Crystals of space group Imm2: calculated minimum direct gaps

For 6 crystals of space group Imm2 I computed minimum direct gaps at the optB88-vdW level in VASP 6.6.1. The table gives the values. Before these calculations, I had relaxed the crystal structures with PBEsol. I did not calculate the mean atomic mass. It is taken from the formula of each crystal.

| crystal | minimum direct gap (eV) | mean atomic mass (u) |
|---|---|---|
| Cd4HgTe5 | 0.29 | 128.8 |
| Hf2SeS3 | 0.27 | 88.7 |
| Cd4HgS5 | 0.65 | 81.1 |
| TaNbN2 | 0.65 | 75.5 |
| Sn2SeS3 | 0.60 | 68.8 |
| AlGa2As3 | 0.77 | 65.2 |

Of all the crystals, AlGa2As3 has the largest minimum direct gap, at 0.77 eV, and Hf2SeS3 has the smallest, at 0.27 eV. Crystals with a larger minimum direct gap mostly have a lower mean atomic mass. Cd4HgS5 and Sn2SeS3 are an exception. Cd4HgS5 has the larger minimum direct gap (0.65 eV against 0.60 eV). Yet its mean atomic mass is higher, at 81.1 u against 68.8 u.